We calculated the density of states near the Fermi level and work function for 8 films with (11-20) faces with r2SCAN in VASP, and the results are listed below. A different method, PBE, was used earlier to relax the crystal structures.

| crystal | crystal structure | film | DOS within 0.2 eV of the Fermi level (states/eV per atom) | work function (eV) |
|---|---|---|---|---|
| Hf(11-20) | hcp | 4.8 Å | 0.84 | 3.39 |
| InTl(11-20) | R-3m | 10.4 Å | 0.60 | 3.65 |
| Zr3MoN4(11-20) | P-6m2 | 7.8 Å | 0.56 | 3.71 |
| HfMoCN(11-20) | P3m1 | 9.0 Å | 0.53 | 4.09 |
| ScGaAu(11-20) | P6_3mc | 4.4 Å | 0.83 | 4.24 |
| LiYGa4(11-20) | P-6m2 | 8.7 Å | 0.52 | 4.32 |
| PdRuSi4(11-20) | R-3m | 6.1 Å | 0.42 | 4.72 |
| Ti2GaAs3(11-20) | P-6m2 | 7.2 Å | 0.44 | 4.87 |

The work function and the density of states near the Fermi level tend to move in opposite directions: where the work function is larger, the density of states near the Fermi level is mostly lower. The trend is not followed by ScGaAu(11-20) and Zr3MoN4(11-20). The work function of ScGaAu(11-20) is larger (4.24 eV, against 3.71 eV for Zr3MoN4(11-20)), while the density of states near the Fermi level of ScGaAu(11-20), at 0.83 states/eV per atom, is higher than the 0.56 states/eV per atom of Zr3MoN4(11-20). Of all the crystals in the table, Hf(11-20) has the highest density of states near the Fermi level, 0.84 states/eV per atom, and PdRuSi4(11-20) has the lowest, 0.42 states/eV per atom.